## Table of net spin moments per atom for crystals of space group P6_3/mmc

This section reports net spin moments per atom of 8 crystals of space group P6_3/mmc, computed with LDA in VASP. The input structures were relaxed with PBE prior to this work. Mean atomic masses in the table are derived from the formulae, not from the calculations.

| crystal | mean atomic mass (u) | net moment per atom (μB) |
|---|---|---|
| CrSi | 40.04 | 0.83 |
| TiFe2 | 53.19 | 0.37 |
| V3Ga | 55.64 | 0.00 |
| TiZn2 | 59.54 | 0.33 |
| VHI | 59.62 | 1.00 |
| MnNiGe | 62.09 | 0.86 |
| Zr2Ti | 76.77 | 0.14 |
| LaCrGe3 | 81.76 | 0.25 |

VHI has the largest net spin moment per atom in this set (1.00 μB). The smallest value is that of V3Ga (0.00 μB). The net spin moment per atom and the mean atomic mass show no consistent trend with respect to each other here.